**Crystals of space group C2 that contain sulfur: lattice parameter c, longitudinal speed of sound and density**

This table collects calculated lattice parameter c, longitudinal speed of sound and density for 10 crystals of space group C2 that contain sulfur, obtained with Stillinger-Weber as implemented in LAMMPS 22 Jul 2025.

| crystal | c (Å) | longitudinal speed of sound (km/s) | density (g/cm³) |
|---|---|---|---|
| CdHg5Te2Se2S2 | 6.0858 | 3.14 | 7.678 |
| Hg6TeSe3S2 | 8.5802 | 3.16 | 8.089 |
| Cd4Hg2Te4SeS | 6.2921 | 3.38 | 6.516 |
| Cd2HgTeSeS | 6.0795 | 3.58 | 6.419 |
| Zn4Hg2Te4SeS | 6.0000 | 3.64 | 6.442 |
| Zn2Cd4Te3S3 | 8.5566 | 4.25 | 5.351 |
| Cd6TeS5 | 8.4037 | 4.57 | 5.080 |
| Zn6Te2Se3S | 8.1923 | 4.78 | 5.237 |
| Zn4Te2SeS | 9.1994 | 4.91 | 5.229 |
| Zn6TeSe3S2 | 8.0328 | 4.94 | 4.977 |

Among these crystals, the highest density belongs to Hg6TeSe3S2, at 8.089 g/cm³, and the lowest to Zn6TeSe3S2, at 4.977 g/cm³. Across the table, density and longitudinal speed of sound tend to move in opposite directions: where the density is higher, the longitudinal speed of sound is mostly lower. For Hg6TeSe3S2 and CdHg5Te2Se2S2, the tendency is reversed. Although Hg6TeSe3S2 has the higher density (8.089 g/cm³ against 7.678 g/cm³), its longitudinal speed of sound of 3.16 km/s is higher than that of CdHg5Te2Se2S2, 3.14 km/s. The 5 crystals that contain mercury have a mean density of 7.029 g/cm³, while the others average 5.175 g/cm³.